For 19 crystals that contain selenium, the densities of states near the Fermi level were calculated with LAK using VASP. The results are given in the table. The calculations used crystal structures that had been relaxed with PBE. The column of mean atomic masses follows from the formulas and requires no calculation of the crystals.

| crystal | DOS within 0.2 eV of the Fermi level (states/eV per atom) | mean atomic mass (u) |
|---|---|---|
| BiSbSe3 (Immm) | 0.464 | 113.5 |
| HfWSe5 (I4mm) | 0.560 | 108.2 |
| CdPbSeS (P4/mmm) | 0.086 | 107.7 |
| RuMoTe2Se2 (P2/m) | 0.391 | 101.7 |
| WSnSe5 (I4mm) | 0.403 | 99.6 |
| TlNi2Se2 (I4/mmm) | 0.983 | 95.9 |
| ZrHfSnSe6 (P3m1) | 0.330 | 95.8 |
| InSbSe3 (Immm) | 0.327 | 94.7 |
| CuSbSe2 (R3m) | 0.306 | 85.8 |
| CsNi2Se2 (I4/mmm) | 0.606 | 81.6 |
| ZnSn3Se2S2 (I4/mmm) | 0.070 | 80.4 |
| SrCaCu2Se4 (P4/mmm) | 0.273 | 71.3 |
| Ni3Se4 (C2/m) | 0.551 | 70.3 |
| Nb2Ag2Se3O3 (R3) | 0.462 | 68.6 |
| Zn4Se3S (Pm-3m) | 0.082 | 66.3 |
| KNi2Se2 (I4/mmm) | 1.170 | 62.9 |
| NbSeO (Cmmm) | 0.466 | 62.6 |
| AlNi2Se2 (I4/mmm) | 1.006 | 60.5 |
| Ti2P4Se (P-6m2) | 0.533 | 42.7 |

In this set of crystals, the mean atomic mass does not follow the density of states near the Fermi level in any clear way. The mean density of states near the Fermi level is 0.863 states/eV per atom over the 5 entries that contain nickel and 0.340 states/eV per atom over all other entries.